In the following table, 11 oxygen interstitials are compared by their maximum shift of a host atom and defect formation energy, each value calculated with SevenNet-l3i5 in SevenNet 0.13.0.

| crystal | crystal structure | defect | max. shift of a host atom (Å) | defect formation energy (eV) |
|---|---|---|---|---|
| SiGe2 | Pm | O interstitial, cell of 25 atoms | 0.35 | -2.3 |
| ZrC | zinc blende | O interstitial, cell of 33 atoms | 0.17 | -2.1 |
| MgAlInO4 | Imma | O interstitial, cell of 29 atoms | 0.82 | 1.3 |
| ZrTiN2 | R-3m | O interstitial, cell of 29 atoms | 0.32 | 0.1 |
| KInS2 | R-3m | O interstitial, cell of 29 atoms | 0.28 | -0.7 |
| ScPd6Sb | P4/mmm | O interstitial, cell of 33 atoms | 0.22 | -0.3 |
| BaSrTi2O6 | Cm | O interstitial, cell of 31 atoms | 0.80 | 1.4 |
| Zr2HfTiO8 | I-42m | O interstitial, cell of 25 atoms | 0.77 | 2.0 |
| ZnRu2Ge | P4/mmm | O interstitial, cell of 33 atoms | 0.42 | -0.5 |
| AlP | wurtzite | O interstitial, cell of 49 atoms | 0.49 | -1.8 |
| Ta4Nb4CN3 | P3m1 | O interstitial, cell of 49 atoms | 0.06 | -2.5 |

A tendency can be seen for the defect formation energy to be higher in crystals whose maximum shift of a host atom is larger. Compared with the O interstitial in ScPd6Sb, the O interstitial in SiGe2 has the larger maximum shift of a host atom (0.35 Å against 0.22 Å). Even so, its defect formation energy is lower: -2.3 eV against -0.3 eV. Likewise, the O interstitial in AlP has a larger maximum shift of a host atom than the O interstitial in ZrTiN2 (0.49 Å versus 0.32 Å), while its defect formation energy is lower, with -1.8 eV for the O interstitial in AlP against 0.1 eV for the O interstitial in ZrTiN2. Of all the entries, the O interstitial in Zr2HfTiO8 reaches the highest defect formation energy and the O interstitial in Ta4Nb4CN3 the lowest defect formation energy, at 2.0 eV and -2.5 eV respectively. The 3 crystals that contain oxygen have a mean defect formation energy of 1.6 eV, the others one of -1.3 eV. The defects are neutral, and their energies are for atoms exchanged with the pure elements.